# Calculated elastic constant C33, minimum direct gap, elastic constant C11 and elastic constant C44 of crystals that contain oxygen

Using SIESTA with PBE+D3, I calculated the elastic constant C33, minimum direct gap, elastic constant C11 and elastic constant C44 of 8 crystals that contain oxygen, and these are the values.

| crystal | structure | C33 (GPa) | minimum direct gap (eV) | C11 (GPa) | C44 (GPa) |
|---|---|---|---|---|---|
| SnO2 | P4_2/mnm | 355.3 | 0.17 | 129.4 | 75 |
| Zn3CdO4 | P3m1 | 197.3 | 0.28 | 145.9 | 25 |
| LiBiO3 | R-3c | 135.3 | 0.33 | 180.8 | 66 |
| CdSnO3 | R32 | 189.8 | 0.39 | 229.1 | 49 |
| GeO2 | P4_2/mnm | 459.9 | 0.71 | 225.2 | 114 |
| Sb2IBrO2 | P4mm | 34.1 | 1.50 | 112.9 | 3 |
| LiAuO | I4/mmm | 117.2 | 1.51 | 130.5 | 11 |
| Bi2IBrO2 | P4mm | 33.1 | 1.85 | 106.3 | 17 |

The elastic constant C33 and the minimum direct gap tend to run against each other: a higher elastic constant C33 mostly comes with a smaller minimum direct gap. This does not hold for GeO2 and Zn3CdO4. With 459.9 GPa against 197.3 GPa, GeO2 has the higher elastic constant C33, yet its minimum direct gap is larger: 0.71 eV against 0.28 eV. Bi2IBrO2 has the largest minimum direct gap in the table (1.85 eV), and SnO2 has the smallest minimum direct gap (0.17 eV).